## Band gap and ionisation energy in a set of films that contain phosphorus

The table lists 8 films that contain phosphorus. For each, it gives the band gap and ionisation energy. All values were calculated with HSEsol in VASP. Before these calculations, the structures were relaxed. The method for that step was PBE.

```
crystal              crystal structure                    film  band gap (eV)  ionisation energy (eV)
Al2PN(11-20)                      P3m1                   3.5 Å           3.52                    6.38
AlP(110)                   zinc blende                   7.8 Å           2.11                    6.29
Al5AsP4(11-20)                     R3m                   7.9 Å           1.99                    6.16
Al5As3P2(11-20)                    R3m                   8.0 Å           1.88                    6.00
Ga4BiSbP2(11-20)                     –  8 Å, Bi at the surface           1.51                    5.03
Al2InP3(11-20)                    P3m1                   6.0 Å           1.26                    6.05
Al4SbAs2P(11-20)                   R3m                  10.2 Å           1.07                    5.47
Lu2Sc2BiSb2P(11-20)                  –   9 Å, P at the surface           0.64                    4.42
```

Al2PN(11-20) has the largest band gap in the table, at 3.52 eV. Lu2Sc2BiSb2P(11-20) has the smallest, at 0.64 eV. The band gap and the ionisation energy tend to rise together. A larger band gap usually comes with a higher ionisation energy. Some crystals may not follow. Al5As3P2(11-20) and Al2InP3(11-20) break this trend. Al5As3P2(11-20) has the larger band gap of the two, 1.88 eV against 1.26 eV. Yet its ionisation energy is lower: 6.00 eV against 6.05 eV.